Computed values of change in volume per atom and distance to the site's neighbours for point defects in crystals that contain gallium

Listed below are 15 point defects in crystals that contain gallium with their change in volume per atom and distance to the site's neighbours, as computed with WC in GPAW.

| crystal | crystal structure | defect | change in volume (%) | mean distance to neighbours (Å) |
|---|---|---|---|---|
| Ga3InN4 | P3m1 | 25% O | 3.699 | 2.05 |
| GaAl3N4 | P3m1 | Ge-doped, cell of 32 atoms | 0.814 | 1.95 |
| GaInSb2 | P3m1 | 25% Se | −1.831 | 2.64 |
| AlGa5Sb3P3 | P3m1 | 20% Ge | 0.972 | 2.50 |
| Ga2AsP | R3m | S-doped, cell of 32 atoms | 0.392 | 2.47 |
| Al5GaAs3P3 | P3m1 | 8.33% S | −0.788 | 2.44 |
| Ga4As3P | Pm | 16.7% Ge | 0.119 | 2.43 |
| Ga2CuAsS2 | I-4m2 | In-doped, cell of 30 atoms | 1.436 | 2.53 |
| GaCuTe2 | I-42d | 25% Ge | 1.545 | 2.75 |
| GaN | zinc blende | Ge-doped, cell of 32 atoms | 0.731 | 1.91 |
| Ga3AlAs4 | P-42m | Ge-doped, −1.2% biaxial strain in the (001) plane, cell of 32 atoms | 0.745 | 2.50 |
| Ga3In3As5P | Pmm2 | Cd-doped, cell of 24 atoms | −0.663 | 2.56 |
| GaP | zinc blende | Si-doped, cell of 32 atoms | −0.708 | 2.28 |
| Ga2InAs2P | P3m1 | 25% Se | 2.318 | 2.68 |
| GaAs | zinc blende | Ge-doped, cell of 32 atoms | 1.076 | 2.50 |

- Ga3InN4 with 25% O has the largest change in volume per atom in the table, 3.699 %. The smallest value, −1.831 %, belongs to GaInSb2 with 25% Se.
- No clear relation between the change in volume per atom and the distance to the site's neighbours is apparent in the table.
- The change in volume per atom of Ge-doped GaN (0.731 %) is close to that of Ge-doped Ga3AlAs4 (0.745 %). Their distance to the site's neighbours, however, differs clearly, at 1.91 Å and 2.50 Å.